Computed minimum optical phonon frequency, formation energy and lattice parameter a for crystals of the Cu3Au type

The table lists the minimum optical phonon frequency, formation energy and lattice parameter a of 14 crystals of the Cu3Au type, calculated with PET-OMAD-S in UPET 0.3.1.

\begin{tabular}{lrrr}
\hline
crystal & min. optical phonon at Γ (cm⁻¹) & formation energy (eV/atom) & a (Å) \\
\hline
InCu3 & 114.26 & 0.0207 & 3.79 \\
TiZn3 & 137.38 & -0.2198 & 3.85 \\
AgMo3 & 133.79 & 0.4241 & 3.95 \\
NbW3 & 80.55 & 0.4975 & 4.04 \\
MgAg3 & 107.83 & -0.1637 & 4.08 \\
InAg3 & 89.86 & -0.0507 & 4.14 \\
ScIn3 & 89.85 & -0.3724 & 4.45 \\
NaHg3 & 45.07 & -0.2123 & 4.53 \\
LuIn3 & 83.06 & -0.3666 & 4.53 \\
YIn3 & 93.95 & -0.4928 & 4.56 \\
MgIn3 & 63.54 & -0.0640 & 4.57 \\
YSn3 & 72.05 & -0.5187 & 4.65 \\
LaIn3 & 72.42 & -0.4682 & 4.70 \\
CaPb3 & 42.00 & -0.3685 & 4.86 \\
\hline
\end{tabular}

Among these crystals, TiZn3 has the highest minimum optical phonon frequency (137.38 cm⁻¹) and CaPb3 the lowest minimum optical phonon frequency (42.00 cm⁻¹). Lattice parameter a and minimum optical phonon frequency are negatively correlated in this set: crystals whose lattice parameter a is larger mostly have a lower minimum optical phonon frequency.

Compared with NbW3, YIn3 combines a larger lattice parameter a (4.56 Å versus 4.04 Å) with a higher minimum optical phonon frequency (93.95 cm⁻¹ versus 80.55 cm⁻¹), contrary to the tendency stated above. Likewise, LaIn3 combines a larger lattice parameter a than NaHg3 (4.70 Å versus 4.53 Å) with a higher minimum optical phonon frequency (72.42 cm⁻¹ versus 45.07 cm⁻¹). A similar lattice parameter a does not imply a similar minimum optical phonon frequency: NaHg3 and YIn3 agree closely in lattice parameter a (4.53 Å and 4.56 Å), yet their minimum optical phonon frequencies are 45.07 cm⁻¹ and 93.95 cm⁻¹.